Calculated band gaps of crystals with the zinc-blende structure

This table gives band gaps for 8 crystals with the zinc-blende structure. The values are not measured. They were calculated with HSE06, using Quantum ESPRESSO. The structures used here are not relaxed with the same method. They were relaxed earlier with PBEsol. The mean atomic mass follows from the chemical formula alone, so it is not a calculated result.

```
crystal	band gap (eV)	mean atomic mass (u)
SiC	2.3	20.0
BeS	4.1	20.5
ZnO	2.2	40.7
ZnS	3.3	48.7
CdS	2.0	72.2
BaO	3.6	76.7
CsCl	5.5	84.2
CuI	2.8	95.2
```

In this table, the mean atomic mass and the band gap show no clear relation. Of all crystals in the table, CsCl has the largest band gap and CdS the smallest.